For 8 crystals that contain arsenic, we calculated the minimum optical phonon frequency, mean nearest-neighbour distance and maximum zone-centre phonon frequency without LO shift with PET-MAD-S 1.6, using UPET, and the results are collected in the table below. The mean atomic mass is included for reference and is obtained from the formula alone, not from the calculations.

```
crystal,structure,mean atomic mass (u),min. optical phonon at Γ (cm⁻¹),mean nearest-neighbour distance (Å),"max. phonon at Γ, no LO shift (cm⁻¹)"
AlIn2As2P,Cm,72.91,64,2.4638,403
Rb2Li2AsBr,R3m,56.61,-40,2.9788,364
Nb4AsP3,Cm,67.43,153,2.5498,376
NaAsF4,R-3m,28.98,-251,2.1583,437
TaAs,WC type,127.94,237,2.6206,253
Sr2Li2AsP,Pmm2,49.17,73,2.7474,404
Ga2B3As2N3,Cm,36.37,-262,1.7348,1005
BeGeAs2,R3m,57.87,75,2.3123,525
```

The mean nearest-neighbour distance ranges from 1.7348 Å for Ga2B3As2N3 up to 2.9788 Å for Rb2Li2AsBr. As a rule, though not without exceptions, a higher maximum zone-centre phonon frequency without LO shift goes along with a smaller mean nearest-neighbour distance in this set. The trend does not hold for Sr2Li2AsP and Nb4AsP3. Although the maximum zone-centre phonon frequency without LO shift of Sr2Li2AsP, 404 cm⁻¹, is higher than that of Nb4AsP3, 376 cm⁻¹, its mean nearest-neighbour distance is larger, at 2.7474 Å against 2.5498 Å. Where the table lists a negative phonon frequency, this should be read as an imaginary frequency, which means the structure is not stable in this form.